Table of density of states near the Fermi level and distance to the site's neighbours for point defects in crystals that contain gallium

For 8 point defects in crystals that contain gallium, the table gives density of states near the Fermi level and distance to the site's neighbours as calculated with LDA in CP2K.

| crystal | crystal structure | defect | DOS within 0.4 eV of the Fermi level (states/eV per atom) | mean distance to neighbours (Å) |
|---|---|---|---|---|
| GaIn2Te3 | P-3m1 | Si-doped, cell of 24 atoms | 0.418 | 2.892 |
| GaTe | P6_3/mmc | Ge-doped, cell of 32 atoms | 0.096 | 2.656 |
| Ga3SbP2 | P3m1 | 8.33% Zn | 0.088 | 2.353 |
| Ga3Te4 | Fd-3m | 8.33% Zn | 0.294 | 2.622 |
| GaBSb2 | R3m | 25% Sn | 0.247 | 2.700 |
| Ga2SbP | R3m | 7.14% Cd | 0.131 | 2.614 |
| GaIn2SeS3 | P3m1 | Cd-doped, cell of 28 atoms | 0.329 | 2.668 |
| GaInSbAs | R3m | 14.3% Zn, +1.5% biaxial strain in the (0001) plane | 0.155 | 2.575 |

As a rule, where the density of states near the Fermi level is higher, the distance to the site's neighbours is larger too. One exception is GaInSbAs with 14.3% Zn. Its density of states near the Fermi level is higher than that of Ge-doped GaTe, 0.155 states/eV per atom against 0.096 states/eV per atom, but its distance to the site's neighbours is smaller, 2.575 Å against 2.656 Å. The mean distance to the site's neighbours is 2.561 Å among the 4 crystals that contain antimony and 2.710 Å among the rest. Of all entries, Si-doped GaIn2Te3 has the largest distance to the site's neighbours (2.892 Å) and Ga3SbP2 with 8.33% Zn the smallest (2.353 Å).